## Crystals of space group R32: band gaps

The table lists the band gaps of 7 crystals of space group R32, calculated with PBEsol0 in VASP 6.6.1. The geometries used here were relaxed with PBEsol beforehand. Mean atomic masses come from the formulas, not from the calculations.

```
crystal,band gap (eV),mean atomic mass (u)
NaLiTa2S6,1.04,58.4
NaLiTa2O6,5.13,48.8
GaInO3,3.93,46.5
YSc2InO6,4.46,39.0
LaYAl2O6,6.97,37.8
ScGaO3,6.32,32.5
AlGaO3,6.59,28.9
```

Of all entries, LaYAl2O6 has the largest band gap (6.97 eV) and NaLiTa2S6 the smallest band gap (1.04 eV). On the whole, the mean atomic mass is lower where the band gap is larger. Compare NaLiTa2O6 and GaInO3: the band gap of NaLiTa2O6 is larger (5.13 eV against 3.93 eV), but its mean atomic mass is higher (48.8 u against 46.5 u).